### Density of states near the Fermi level, defect formation energy and maximum shift of a host atom of point defects in crystals that contain molybdenum

Calculated values of the density of states near the Fermi level, defect formation energy and maximum shift of a host atom for 8 point defects in crystals that contain molybdenum are collected in the table. The calculations used PBEsol in the unnamed plane-wave code.

| crystal | crystal structure | defect | DOS within 0.4 eV of the Fermi level (states/eV per atom) | defect formation energy (eV) | max. shift of a host atom (Å) |
|---|---|---|---|---|---|
| W7Mo | C2/m | Mo vacancy, cell of 31 atoms | 0.50 | 3.386 | 0.03 |
| VMoB4 | Pmmm | V vacancy, cell of 23 atoms | 0.36 | 1.817 | 0.05 |
| WMoC2 | Pmm2 | C interstitial, cell of 33 atoms | 0.20 | 4.085 | 0.06 |
| CrAlMoC | P6_3mc | Cr vacancy, cell of 31 atoms | 0.65 | 1.589 | 0.06 |
| Mg14GaMo | Amm2 | H interstitial, cell of 33 atoms | 0.51 | -0.492 | 0.07 |
| W3MoSi8 | P2/m | Si vacancy (site 1 of 4), cell of 23 atoms | 0.36 | 3.063 | 0.12 |
| TaV4Mo | F-43m | B interstitial, cell of 25 atoms | 0.72 | 0.798 | 0.49 |
| Mo4Te6SeS | – | Te-on-Mo antisite (next to 2 Mo, 1 Se and 5 Te), sheet, cell of 24 atoms | 0.41 | 2.805 | 0.75 |

Looking at the density of states near the Fermi level column, the highest value belongs to the B interstitial in TaV4Mo (0.72 states/eV per atom) and the lowest to the C interstitial in WMoC2 (0.20 states/eV per atom). A higher density of states near the Fermi level mostly goes with a lower defect formation energy in this table. Against this tendency, the Mo vacancy in W7Mo has a higher density of states near the Fermi level than the V vacancy in VMoB4 (0.50 states/eV per atom against 0.36 states/eV per atom) and still a higher defect formation energy (3.386 eV against 1.817 eV). Grouping the crystals helps here: the 3 that contain tungsten have a mean density of states near the Fermi level of 0.35 states/eV per atom, the rest a mean of 0.53 states/eV per atom.

For the defect energies, atoms are taken from or given to the pure elements, and the defects carry no charge.